Data: minimum direct gap, ionisation energy, electron affinity and surface energy of 9 films with (11-20) faces, each value calculated in SIESTA with WC.

```
crystal            crystal structure   film  minimum direct gap (eV)  ionisation energy (eV)  electron affinity (eV)  surface energy (J/m²)
AlInSbN(11-20)                  P3m1  3.9 Å                     1.51                    4.99                     3.5                    0.3
Sn2SbCl(11-20)                  R-3m  4.5 Å                     0.20                    4.31                     4.1                    0.3
SnPbSeS(11-20)                   R3m  8.4 Å                     1.02                    4.48                     3.5                    0.4
Bi(11-20)                       R-3m  6.9 Å                     0.33                    4.47                     4.2                    0.5
AlInAs2(11-20)                   R3m  4.2 Å                     1.87                    5.30                     3.6                    0.6
Mg2Zn2SeS3(11-20)               P3m1  9.8 Å                     2.66                    5.92                     3.3                    0.6
Si7C(11-20)                     P3m1  9.1 Å                     0.65                    4.83                     4.4                    0.9
SrCuSb(11-20)               P6_3/mmc  6.7 Å                     0.26                    3.57                     3.3                    1.1
MgSnN2(11-20)                  P-6m2  3.7 Å                     0.78                    4.65                     4.3                    1.2
```

Highest value of minimum direct gap: Mg2Zn2SeS3(11-20), 2.66 eV. Lowest value: Sn2SbCl(11-20), 0.20 eV. Crystals with a higher ionisation energy mostly have a larger minimum direct gap as well. Si7C(11-20) and SnPbSeS(11-20) run against this tendency. Si7C(11-20) has the higher ionisation energy, 4.83 eV against 4.48 eV, but its minimum direct gap, 0.65 eV, is smaller than the 1.02 eV of SnPbSeS(11-20).